This table gives maximum shift of a host atom, defect formation energy and outward shift of the neighbours for 13 selenium vacancies, all values calculated with PET-MAD-S 1.6 in UPET 0.3.1.

```
crystal     crystal structure                                                               defect  max. shift of a host atom (Å)  defect formation energy (eV)  mean outward shift of neighbours (Å)
NaCuSe                 P4/nmm                                         Se vacancy, cell of 23 atoms                            1.2                          2.97                                -0.401
GaTlSeS                     –                                  Se vacancy, sheet, cell of 35 atoms                            1.0                          0.80                                -0.299
MgZnSeS                  P3m1                 Se vacancy (next to 1 Mg and 3 Zn), cell of 47 atoms                            0.9                          4.24                                -0.208
ZnCd2Se2S               I-4m2                                         Se vacancy, cell of 29 atoms                            0.8                          3.04                                -0.108
CdHgSeS                   R3m                                         Se vacancy, cell of 27 atoms                            0.8                          1.39                                -0.385
Mg2Zn2SeS3               P3m1                                         Se vacancy, cell of 31 atoms                            0.7                          4.04                                -0.291
SrAgBiSe3              P2_1/m           Se vacancy (next to 1 Ag, 2 Bi and 3 Sr), cell of 23 atoms                            0.7                          2.28                                -0.129
ZrSnSe2S2                  Cc                 Se vacancy (next to 2 Sn and 1 Zr), cell of 23 atoms                            0.4                          1.40                                 0.175
ZrSnSe4                     –          Se vacancy (next to 2 Sn and 1 Zr), sheet, cell of 35 atoms                            0.4                          0.90                                 0.362
WTeSe                       –                                  Se vacancy, sheet, cell of 35 atoms                            0.3                          3.08                                -0.145
SrHfSe6                     –                   Se vacancy (13-fold site), sheet, cell of 31 atoms                            0.2                          1.63                                -0.045
Ti3Se4                 P6_3/m                           Se vacancy (4-fold site), cell of 27 atoms                            0.2                          4.04                                 0.116
YSe                    I4/mmm  Se vacancy, −2% biaxial strain in the (001) plane, cell of 31 atoms                            0.2                         -0.36                                -0.150
```

Averaged over the 6 crystals that contain sulfur, the maximum shift of a host atom is 0.8 Å, compared with 0.5 Å for the rest. Crystals with a larger outward shift of the neighbours generally have a smaller maximum shift of a host atom.

Although the outward shift of the neighbours of the Se vacancy in ZrSnSe2S2 is larger than that of the Se vacancy in YSe (0.175 Å against -0.150 Å), its maximum shift of a host atom is larger (0.4 Å against 0.2 Å). The tendency likewise fails for the Se vacancy in ZrSnSe4 and the Se vacancy in SrHfSe6, since the Se vacancy in ZrSnSe4 combines the larger outward shift of the neighbours, 0.362 Å against -0.045 Å, with a larger maximum shift of a host atom, 0.4 Å against 0.2 Å. All defects are neutral. Their energies are given for atoms exchanged with the pure elements.